### The surface energy, net spin moment per atom, ionisation energy and electron affinity of films that contain iron from calculation

We calculated the surface energy, net spin moment per atom, ionisation energy and electron affinity of 11 films that contain iron with PBE in VASP 6.6.1 and list the results below.

```
crystal           crystal structure    film  surface energy (J/m²)  net moment per atom (μB)  ionisation energy (eV)  electron affinity (eV)
FeSbO4(110)                  I4_1md   7.1 Å                    0.7                       0.4                     6.2                    6.02
Rb2LiFeF6(11-20)              P-3m1   9.1 Å                    0.2                       0.5                     5.8                    5.09
Fe2TeO6(001)               P4_2/mnm  17.9 Å                    0.9                       0.9                     5.6                    5.43
FeSiO3(001)                    C2/c   5.0 Å                    0.9                       0.8                     5.3                    4.77
FeCuSeO(11-20)                 P3m1   5.2 Å                    0.1                       0.9                     5.2                    5.09
YFeAsS(100)                  P4/nmm   4.4 Å                    0.4                       0.5                     5.1                    5.01
AlFeF5(100)                    Immm   5.4 Å                    0.7                       0.6                     4.8                    4.73
KFeSe2(001)                    C2/c   5.2 Å                    0.4                       0.7                     4.6                    4.61
BaFe2P2O8(100)                  P-1  12.1 Å                    0.4                       0.6                     4.6                    4.51
Na2FeCoF6(110)                 C2/m   8.9 Å                    0.5                       0.7                     4.4                    4.38
La2ScFeO6(11-20)              P-6m2   7.6 Å                    0.5                       0.4                     3.3                    3.01
```

Ordered by electron affinity, the crystals fall roughly into the same order of ionisation energy. One departure from this trend concerns Fe2TeO6(001) and Rb2LiFeF6(11-20). Although the electron affinity of Fe2TeO6(001) is larger (5.43 eV versus 5.09 eV), its ionisation energy is lower (5.6 eV versus 5.8 eV). No crystal in the table exceeds FeSbO4(110) in ionisation energy, at 6.2 eV, and none falls below La2ScFeO6(11-20), at 3.3 eV.